Each row is one of 6 crystals that contain tantalum. The density of states near the Fermi level, volume per atom, basal-plane product of resistivity and mean free path and basal-plane Drude plasma energy come from calculations with PBEsol. The program was VASP.

```
crystal	structure	DOS within 0.2 eV of the Fermi level (states/eV per atom)	volume per atom (Å³)	basal-plane product of resistivity and mean free path (×10⁻¹⁶ Ω m²)	basal-plane Drude plasma energy (eV)
TaAu2	I4/mmm	0.690	17.0	12.370	4.306
TaVN	P3m1	0.463	11.8	10.491	4.919
TiTaAl2	I4/mmm	0.626	16.0	10.432	4.900
ZrTa2C3	I4/mmm	0.298	11.5	9.332	6.598
TaNbVC3	P3m1	0.408	10.3	8.985	5.418
TaMo2	I4/mmm	0.427	16.0	8.269	7.407
```

- Crystals with a larger volume per atom tend to have a higher density of states near the Fermi level as well. The rule is not strict.
- Compare ZrTa2C3 and TaNbVC3. ZrTa2C3 has the larger volume per atom, 11.5 Å³ against 10.3 Å³. But its density of states near the Fermi level, 0.298 states/eV per atom, is lower than the 0.408 states/eV per atom of TaNbVC3.
- The volume per atom ranges from 10.3 Å³ for TaNbVC3 to 17.0 Å³ for TaAu2.